Calculated maximum shift of a host atom and gap between filled and empty levels for point defects in crystals that contain aluminium

For 10 point defects in crystals that contain aluminium, the maximum shift of a host atom and gap between filled and empty levels were obtained from r2SCAN calculations carried out in VASP, and the results are compiled below.

\begin{tabular}{lrrrr}
\hline
crystal & crystal structure & defect & max. shift of a host atom (Å) & gap between filled and empty levels (eV) \\
\hline
AlGa4In3N8 & Pm & Al-on-Ga antisite (site 2 of 4), cell of 32 atoms & 0.057 & 1.20 \\
Al2O3 & R-3c & H interstitial, cell of 41 atoms & 0.055 & 3.11 \\
ScAl2Ga3N6 & Cm & Al vacancy (site 1 of 2), cell of 35 atoms & 0.265 & 0.37 \\
Al2GaSb2As & Imm2 & Al vacancy, cell of 29 atoms & 0.403 & 0.00 \\
Hf2AlPt2Sb & I-42d & Hf-on-Pt antisite, cell of 24 atoms & 0.492 & 0.00 \\
Al3Ga2As5 & R3m & F interstitial, cell of 31 atoms & 0.419 & 0.00 \\
Al5InN6 & Cm & Al vacancy (site 1 of 5), cell of 35 atoms & 0.310 & 0.36 \\
ScAlO3 & R32 & O vacancy (next to 2 Al), cell of 39 atoms & 0.035 & 2.12 \\
ZnAl2O4 & spinel & Al-on-Zn antisite, cell of 28 atoms & 0.137 & 0.00 \\
AlGa2InP4 & Amm2 & In-on-Al antisite, cell of 32 atoms & 0.143 & 1.56 \\
\hline
\end{tabular}

The mean gap between filled and empty levels is 1.74 eV for the 3 members that contain oxygen and 0.50 eV for the remainder of the set. A broad inverse correlation between gap between filled and empty levels and maximum shift of a host atom is observed, with a larger gap between filled and empty levels mostly going together with a smaller maximum shift of a host atom. This tendency is not followed by the Al vacancy in Al5InN6 and the Al-on-Zn antisite in ZnAl2O4. Although the gap between filled and empty levels of the Al vacancy in Al5InN6 is larger (0.36 eV against 0.00 eV), its maximum shift of a host atom of 0.310 Å is larger than the 0.137 Å of the Al-on-Zn antisite in ZnAl2O4.